## Calculated volume per atom, band gap and formation energy for crystals of space group P-6m2

The table below lists the volume per atom, band gap and formation energy of 8 crystals of space group P-6m2, all calculated with LDA in GPAW.

| crystal | volume per atom (Å³) | band gap (eV) | formation energy (eV/atom) |
|---|---|---|---|
| La2ZrS2N2 | 19.479 | 0.2 | -1.598 |
| VRuGe | 13.457 | 0.0 | -0.256 |
| TaRuGe | 14.743 | 0.0 | -0.384 |
| Y5GaN6 | 15.496 | 1.1 | -1.621 |
| NbRuGe | 14.755 | 0.0 | -0.430 |
| Y2BrNF2 | 16.596 | 2.5 | -3.025 |
| MnRh3B2C2 | 9.304 | 0.0 | 0.099 |
| WTeSe | 21.605 | 0.8 | -0.337 |

Splitting the table by whether the crystals contain nitrogen gives mean band gaps of 1.3 eV for those 3 and 0.2 eV for the rest. There is a general tendency for the formation energy to decrease as the band gap increases, with some departures from it. A case that does not fit is the comparison of WTeSe (band gap 0.8 eV, formation energy -0.337 eV/atom) with NbRuGe (band gap 0.0 eV, formation energy -0.430 eV/atom), where the larger band gap is accompanied by a higher formation energy.